This table covers 6 crystals that contain silicon. It shows band gap, shear modulus and bulk modulus. Each value is an r2SCAN+SOC result from the unnamed code.

| crystal | structure | band gap (eV) | shear modulus (GPa) | bulk modulus (GPa) |
|---|---|---|---|---|
| SiO2 | P4_12_12 | 6.3 | 42 | 14.58 |
| Si4Ge | C2/m | 0.7 | 67 | 92.04 |
| Si4Sn | C2/m | 0.4 | 56 | 81.61 |
| RuSi | CsCl type | 0.0 | 124 | 282.23 |
| PdRuSi2 | P4/mmm | 0.0 | 52 | 209.86 |
| PdMoSi2 | P4/mmm | 0.0 | 25 | 188.06 |

Look at band gap and bulk modulus side by side. A larger band gap usually comes with a lower bulk modulus. One exception is Si4Ge compared with Si4Sn. The band gap of Si4Ge is larger (0.7 eV against 0.4 eV). Its bulk modulus, 92.04 GPa, is still higher than the 81.61 GPa of Si4Sn.